The following table holds the elastic constant C11 and elastic constant C44 of 16 crystals that contain yttrium. The values come from calculations in SevenNet with SevenNet-l3i5. The mean atomic mass follows from the chemical formula and is not a result of the calculations.

```
crystal      structure  mean atomic mass (u)  C11 (GPa)  C44 (GPa)
YScN2           P4/mmm                    40      331.8      121.1
YN           rock salt                    51      285.4      111.9
Y2ScGaN4        I4/mmm                    44      309.9      102.3
YGaO3           P6_3cm                    41      211.0       96.4
LuYO3             P3m1                    62      251.3       75.4
LuYSc2O6          P3m1                    45      250.2       74.0
YPO4          I4_1/amd                    31      238.6       66.2
YScTi2O6          P3m1                    33      202.1       61.5
YGa2InO6            R3                    44      273.6       60.3
LuYBi2O6          P3m1                    78      186.8       52.9
Y2GaN3            P3m1                    48      158.6       39.1
YPtSb     half-Heusler                   135      147.0       38.9
CaYAsS          P4/mmm                    59      108.4       29.7
ErYCu2         Heusler                    96      106.8       23.8
YGaCu2S4           I-4                    52       72.8       15.7
Y4PTe3           Pm-3m                    96      149.5       10.2
```

YScN2 shows the highest elastic constant C44 in the table, 121.1 GPa. The lowest elastic constant C44, 10.2 GPa, belongs to Y4PTe3. As a tendency, the crystals with the higher elastic constants C44 also have the higher elastic constants C11. YGaO3 and YGa2InO6 depart from this tendency. The elastic constant C44 of YGaO3 is higher (96.4 GPa against 60.3 GPa), but its elastic constant C11 is lower (211.0 GPa against 273.6 GPa). Averaged over the 4 crystals that contain nitrogen, the elastic constant C44 is 93.6 GPa. For the remaining crystals it is 50.4 GPa.